Calculations with LDA, run in VASP 6.6.1, gave the distance to the site's neighbours, density of states near the Fermi level and change in volume per atom of 10 point defects in crystals that contain nitrogen, which are listed in the table.

| crystal | crystal structure | defect | mean distance to neighbours (Å) | DOS within 0.4 eV of the Fermi level (states/eV per atom) | change in volume (%) |
|---|---|---|---|---|---|
| Ti3Mo3C2N4 | P3m1 | 8.33% O | 2.141 | 0.442 | -0.049 |
| YSc2N3 | P-3m1 | Ti-doped, cell of 24 atoms | 2.166 | 0.090 | -1.906 |
| WMo3N4 | P-3m1 | Ta-doped, cell of 32 atoms | 2.201 | 0.374 | 0.364 |
| MoN | P6_3mc | 12.5% Ir | 2.229 | 0.385 | 1.204 |
| Sc2VN3 | P-3m1 | Cd-doped, cell of 24 atoms | 2.244 | 0.317 | 4.134 |
| Hf4C3N | Pm-3m | O-doped, cell of 32 atoms | 2.329 | 0.180 | -0.349 |
| HfNbCN | R3m | 25% O | 2.332 | 0.287 | 0.731 |
| Ti4CN3 | Pmmm | 16.7% Cl | 2.366 | 0.419 | 7.632 |
| ZrTiN2 | R-3m | 25% Pb | 2.393 | 0.401 | 5.318 |
| GaIn5As3N3 | P31m | 20% Ge | 2.422 | 0.178 | -1.169 |

On the whole, the density of states near the Fermi level was higher where the change in volume per atom was larger, although the tendency was not strict. Comparing Cd-doped Sc2VN3 with Ti3Mo3C2N4 with 8.33% O went against the tendency: the change in volume per atom of Cd-doped Sc2VN3 was larger (4.134 % against -0.049 %), yet its density of states near the Fermi level was lower (0.317 states/eV per atom against 0.442 states/eV per atom). Averaged over the 3 crystals that contain titanium, the density of states near the Fermi level was 0.421 states/eV per atom. For the other crystals, the mean was 0.259 states/eV per atom.